### Computed surface energy, mean nearest-neighbour distance and electron affinity in films that contain lithium

The following 6 films that contain lithium are listed with their surface energy, mean nearest-neighbour distance and electron affinity, as calculated with r2SCAN+rVV10 in the unnamed program.

| crystal | crystal structure | film | surface energy (J/m²) | mean nearest-neighbour distance (Å) | electron affinity (eV) |
|---|---|---|---|---|---|
| LiNbO3(0001) | R-3 | 14.2 Å | 0.5 | 1.918 | 2.6 |
| Li3PS4(100) | I-42m | 5.5 Å | 0.6 | 2.140 | 2.9 |
| Na3LiAgBr2Cl3(100) | Imm2 | 7.9 Å | 0.4 | 2.616 | 2.9 |
| LiInSe2(010) | Pna2_1 | 4.3 Å | 0.5 | 2.484 | 3.7 |
| LiTaO3(11-20) | R3c | 7.8 Å | 1.7 | 1.896 | 3.7 |
| LiNiSO(11-20) | P3m1 | 6.0 Å | 0.6 | 1.929 | 5.1 |

The mean nearest-neighbour distance and the surface energy broadly move in opposite directions: where the mean nearest-neighbour distance is larger, the surface energy is mostly lower. One counterexample is Li3PS4(100), whose mean nearest-neighbour distance of 2.140 Å is larger than that of LiNbO3(0001) (1.918 Å), although its surface energy, 0.6 J/m², is higher than the 0.5 J/m² of LiNbO3(0001). With 1.918 Å and 1.896 Å, LiNbO3(0001) and LiTaO3(11-20) are nearly matched in mean nearest-neighbour distance. In surface energy, however, they differ clearly: 0.5 J/m² for LiNbO3(0001) and 1.7 J/m² for LiTaO3(11-20). The mean nearest-neighbour distance ranges from 1.896 Å for LiTaO3(11-20) to 2.616 Å for Na3LiAgBr2Cl3(100).